Here we have 14 films with (100) faces, and for each one the table lists the work function and density of states near the Fermi level, which we calculated with PBEsol in SIESTA. Before these calculations, the crystal structures had already been relaxed with PBE.

| crystal | crystal structure | film | work function (eV) | DOS within 0.2 eV of the Fermi level (states/eV per atom) |
|---|---|---|---|---|
| SrCa5(100) | C2/m | 9.7 Å | 1.56 | 0.9 |
| Ba2PdO3(100) | Immm | 7.7 Å | 1.72 | 0.2 |
| ZrSi(100) | Pnma | 10.5 Å | 2.36 | 0.5 |
| Ti2N(100) | rutile | 12.4 Å | 2.44 | 0.9 |
| Fe2Ru(100) | Fmmm | 4.3 Å | 3.67 | 1.7 |
| LaRhSi3(100) | I4mm | 6.4 Å | 3.78 | 0.4 |
| TaVN2(100) | Imm2 | 7.2 Å | 3.98 | 0.7 |
| Ti5C2N3(100) | C2/m | 4.4 Å | 4.06 | 0.8 |
| Al3Ga(100) | P2_1/m | 6.6 Å | 4.13 | 0.4 |
| ZnNiSn8(100) | C222 | 9.7 Å | 4.17 | 0.5 |
| TiAu3(100) | I4/mmm | 8.5 Å | 4.74 | 0.7 |
| NbMoAs4(100) | C2/m | 8.4 Å | 4.79 | 0.7 |
| NbReSi4(100) | C2/m | 7.9 Å | 4.83 | 0.6 |
| PtMo(100) | – | 9 Å, Mo at the surface | 5.05 | 1.0 |

For work function and density of states near the Fermi level, there's no clear pattern across the table. Among these crystals, PtMo(100) has the largest work function, 5.05 eV, while SrCa5(100) has the smallest, 1.56 eV.